## Maximum atomic spin moment and maximum gap near the Fermi level: values for point defects in crystals that contain oxygen

This table collects calculated maximum atomic spin moment and maximum gap near the Fermi level for 7 point defects in crystals that contain oxygen. All values come from PBE+D3 calculations carried out in SIESTA. All structures used here had first been relaxed with PBEsol.

\begin{tabular}{lrrrr}
\hline
crystal & crystal structure & defect & max. spin moment of an atom (μB) & max. gap near the Fermi level (eV) \\
\hline
La2O3 & P6/mmm & N-doped, +2\% biaxial strain in the (0001) plane, cell of 30 atoms & 0.88 & 0.568 \\
GeSn3O8 & Immm & Sn vacancy (site 1 of 2), cell of 23 atoms & 0.62 & 0.881 \\
SnO2 & P4\_2/mnm & Sn vacancy, cell of 23 atoms & 0.68 & 0.941 \\
LiLa4AuO8 & Cmmm & La vacancy (site 2 of 2), cell of 27 atoms & 0.47 & 1.461 \\
MgCdSn2O6 & R3 & Mg vacancy, cell of 39 atoms & 0.17 & 1.799 \\
GeO2 & P3\_121 & H-doped, cell of 27 atoms & 0.31 & 2.050 \\
Mg3ZnO4 & Pmmm & Mg vacancy (site 1 of 2), cell of 31 atoms & 0.16 & 3.280 \\
\hline
\end{tabular}

- The maximum atomic spin moment is largest for N-doped La2O3 and smallest for the Mg vacancy in Mg3ZnO4, the two values being 0.88 μB and 0.16 μB.
- Crystals with a larger maximum gap near the Fermi level tend to have a smaller maximum atomic spin moment, although the relation is not strict.
- The tendency does not hold for the Sn vacancy in SnO2 and the Sn vacancy in GeSn3O8. With a maximum gap near the Fermi level of 0.941 eV, the Sn vacancy in SnO2 exceeds the Sn vacancy in GeSn3O8 (0.881 eV), while its maximum atomic spin moment of 0.68 μB is larger than the 0.62 μB of the Sn vacancy in GeSn3O8.